**Point defects in crystals that contain chlorine and their calculated gap between filled and empty levels and maximum atomic spin moment**

Calculations with LDA in VASP 6.6.1 have given us the gap between filled and empty levels and maximum atomic spin moment of 10 point defects in crystals that contain chlorine, which are set out in the table below. The structures used here were relaxed beforehand with r2SCAN.

```
crystal,crystal structure,defect,gap between filled and empty levels (eV),max. spin moment of an atom (μB)
Cs3BrCl2,P-3m1,"O-doped, cell of 24 atoms",0.104,0.733
Cd2AgCCl,P4mm,"Ni-doped, cell of 30 atoms",0.000,0.638
K2PtCl4,P4/mmm,"Cl vacancy, cell of 27 atoms",0.504,0.543
Hg3S2Cl2,I2_13,12.5% Se,0.311,0.405
Ac2BrClO2,P4mm,"Se-doped, cell of 24 atoms",0.000,0.388
SrBiClO2,Cmcm,25% Se,0.194,0.290
ThCl4,I4_1/amd,"Cl vacancy, cell of 29 atoms",0.037,0.276
BaClF,P4/nmm,"Ba vacancy, cell of 23 atoms",0.000,0.245
KClO3,P2_1/m,"Te-doped, cell of 40 atoms",0.461,0.203
CaCl2O4,–,"Ca vacancy, sheet, cell of 27 atoms",0.000,0.078
```

The maximum atomic spin moment ranges from 0.078 μB for the Ca vacancy in CaCl2O4 up to 0.733 μB for O-doped Cs3BrCl2. As far as this table shows, the gap between filled and empty levels and the maximum atomic spin moment vary independently of each other.